**Density and lattice parameter a computed for a set of crystals of space group Pmma that contain palladium**

This table gives computed density and lattice parameter a for 8 crystals of space group Pmma that contain palladium. The calculations used PBEsol as implemented in VASP 6.6.1. The calculations do not produce the mean atomic mass. We obtain it from the formula of each crystal.

```
crystal     mean atomic mass (u)  density (g/cm³)   a (Å)
CoPd                          83            10.83  4.2226
Fe2CoNi4Pd                    64             9.49  5.0153
Fe2CoPd                       69             9.49  5.6217
Fe4Co2NiPd                    63             9.21  5.1004
Pd2SiGe                       78             8.87  4.8096
CuPdSn2                      102             8.84  5.3539
TiPd                          77             8.50  4.5276
Ti2CoPd                       65             7.79  4.2824
```

The mean atomic mass and the lattice parameter a show no clear relation in this table. At 5.6217 Å, Fe2CoPd shows the largest lattice parameter a of the set. CoPd shows the smallest, with 4.2226 Å.